## Comparison of density and density of states near the Fermi level across crystals of four elements

Each row gives the calculated density and density of states near the Fermi level for one of 11 crystals of four elements. The calculations used PBE, run in Quantum ESPRESSO.

| crystal | density (g/cm³) | DOS within 0.2 eV of the Fermi level (states/eV per atom) |
|---|---|---|
| Ta2NbCN2 (P3m1) | 12.314 | 0.41 |
| CoRePb2O6 (I4/m) | 9.791 | 0.46 |
| TiNb2MoN4 (P-6m2) | 7.684 | 0.51 |
| LiInCdNi (F-43m) | 7.478 | 0.38 |
| TiNb2CN2 (I4mm) | 7.128 | 0.41 |
| HfTi3Si2Ge2 (Pm) | 6.721 | 0.30 |
| Be3InBi2P (P-6m2) | 6.324 | 0.36 |
| Nb2AlCoS2 (Pm) | 6.059 | 0.39 |
| AlIn4As2N3 (R3m) | 5.792 | 0.18 |
| Ti4AlGeC2 (P-6m2) | 4.771 | 0.40 |
| TiHClO (Pmm2) | 3.207 | 0.33 |

Of all entries, Ta2NbCN2 has the highest density, at 12.314 g/cm³. TiHClO has the lowest, at 3.207 g/cm³. Crystals with a higher density tend to have a higher density of states near the Fermi level as well. Compare HfTi3Si2Ge2 and Ti4AlGeC2. The density is higher for HfTi3Si2Ge2 (6.721 g/cm³) than for Ti4AlGeC2 (4.771 g/cm³), while the density of states near the Fermi level is lower for HfTi3Si2Ge2 (0.30 states/eV per atom) than for Ti4AlGeC2 (0.40 states/eV per atom).